For 8 crystals that contain mercury, minimum direct gaps were calculated with LAK in VASP 6.6.1. The table sums up what came out. The geometries were taken as relaxed with r2SCAN, a different method from the one used for these results. The average atomic mass needs no calculation of this kind, since the formula fixes it.

<table>
<tr><th>crystal</th><th>minimum direct gap (eV)</th><th>mean atomic mass (u)</th></tr>
<tr><td>AgHgAsS3 (Cc)</td><td>1.77</td><td>80</td></tr>
<tr><td>Al2Hg3S6 (R3)</td><td>1.75</td><td>77</td></tr>
<tr><td>Al2HgTe4 (I-4)</td><td>1.63</td><td>109</td></tr>
<tr><td>In2HgTe4 (I-4)</td><td>1.09</td><td>134</td></tr>
<tr><td>AlAgHg2Te4 (I-42m)</td><td>0.56</td><td>131</td></tr>
<tr><td>ZnHgSe2 (P3m1)</td><td>0.53</td><td>106</td></tr>
<tr><td>Hg5PbSe3S3 (Cm)</td><td>0.48</td><td>129</td></tr>
<tr><td>Tl2HgTe4 (I-4)</td><td>0.20</td><td>160</td></tr>
</table>

AgHgAsS3 comes out on top for minimum direct gap with 1.77 eV, while Tl2HgTe4 sits at the bottom with 0.20 eV. In most cases a larger minimum direct gap goes along with a lower mean atomic mass. Compare In2HgTe4 with ZnHgSe2: In2HgTe4 has the larger minimum direct gap, 1.09 eV against 0.53 eV, and still its mean atomic mass is higher, 134 u against 106 u.